Table of volume per atom, formation energy and maximum atomic spin moment for crystals of space group Cmce

Calculations with PBE+U, performed in VASP, provide the volume per atom, formation energy and maximum atomic spin moment of 6 crystals of space group Cmce, which are shown in the table.

| crystal | volume per atom (Å³) | formation energy (eV/atom) | max. spin moment of an atom (μB) |
|---|---|---|---|
| Mg2V2NiO8 | 11.4 | -2.476 | 1.8 |
| MgMn2Ni2O8 | 10.9 | -1.571 | 1.9 |
| CsBaFeO3 | 20.0 | -2.182 | 4.1 |
| V2Mn3O8 | 12.5 | -2.283 | 4.6 |
| Eu5Ge2Bi2 | 33.5 | -0.707 | 6.8 |
| GdAuAs2 | 21.1 | -0.729 | 6.9 |

A larger maximum atomic spin moment usually goes together with a higher formation energy in this table. Not every pair follows this rule. With 4.6 μB against 1.9 μB, V2Mn3O8 has a larger maximum atomic spin moment than MgMn2Ni2O8, but its formation energy is lower: -2.283 eV/atom compared with -1.571 eV/atom. The highest formation energy in the table belongs to Eu5Ge2Bi2 (-0.707 eV/atom), while Mg2V2NiO8 has the lowest (-2.476 eV/atom).